### Results for crystals that contain oxygen: degree of spin polarisation near the Fermi level and Fermi velocity

Collected below are the degree of spin polarisation near the Fermi level and Fermi velocity of 8 crystals that contain oxygen, obtained from r2SCAN calculations carried out with VASP 6.6.1. For the structures themselves, a prior relaxation with PBE was used.

| crystal | structure | degree of spin polarisation (%) | mean Fermi velocity (×10⁵ m/s) |
|---|---|---|---|
| EuCuO2 | R-3m | 99.99 | 1.147 |
| CoO | rock salt | 99.78 | 0.845 |
| CdCuO2 | R3m | 91.94 | 1.824 |
| ZnCuO2 | P-6m2 | 69.51 | 3.639 |
| CaFeO2 | P4/mmm | 67.32 | 3.537 |
| FePbO2 | P4/mmm | 56.05 | 3.329 |
| MnO | P4_2/mmc | 31.91 | 3.285 |
| LiCoO2 | P4/mmm | 26.04 | 3.936 |

Where the degree of spin polarisation near the Fermi level is higher, the Fermi velocity is usually lower. A comparison of ZnCuO2 with MnO runs the other way. With 69.51 % against 31.91 %, the degree of spin polarisation near the Fermi level of ZnCuO2 is higher, while its Fermi velocity, 3.639 ×10⁵ m/s against 3.285 ×10⁵ m/s, is higher. No crystal in the table exceeds EuCuO2 in degree of spin polarisation near the Fermi level (99.99 %), and none falls below LiCoO2 (26.04 %).